# Elastic constant C12 and elastic constant C33 for a set of crystals that contain silver

What follows is a table of 13 crystals that contain silver with their elastic constant C12 and elastic constant C33, each value calculated with SevenNet-l3i5 in SevenNet.

| crystal | structure | C12 (GPa) | C33 (GPa) |
|---|---|---|---|
| AlCoAg | R3m | 107 | 251.23 |
| Cu2AgPt | R3m | 169 | 248.69 |
| AgRu3Si2 | P6/mmm | 170 | 246.31 |
| CuAgIrRu | P4mm | 122 | 227.82 |
| TaNbAg2O6 | R3 | 112 | 187.46 |
| CoAgAs2 | P-3m1 | 115 | 179.41 |
| AlAgPtRu2 | I4mm | 153 | 164.06 |
| NaNb2AgO6 | R3 | 87 | 159.46 |
| Al4CoAg | R-3m | 89 | 138.94 |
| LaTa2AgO7 | P4/mmm | 8 | 127.61 |
| MgAg4Ge | P-6m2 | 76 | 123.66 |
| AlCo2Ag2Sb | P3m1 | 90 | 84.81 |
| RbAgBr2 | P-3m1 | 19 | 38.88 |

The elastic constant C12 and the elastic constant C33 broadly go together here, so that a higher elastic constant C12 usually comes with a higher elastic constant C33. An example that does not follow the pattern is AlAgPtRu2, whose elastic constant C12 of 153 GPa exceeds the 107 GPa of AlCoAg, while the elastic constant C33 of AlAgPtRu2 (164.06 GPa) is lower than that of AlCoAg (251.23 GPa). The mean elastic constant C33 is 212.73 GPa for the 3 crystals that contain ruthenium and 154.01 GPa for all the others. Of all the crystals in the table, AlCoAg has the highest elastic constant C33, at 251.23 GPa, while RbAgBr2 has the lowest, at 38.88 GPa. Whether all of these crystals can be made is not something these calculations can tell, and some of them exist only on paper so far.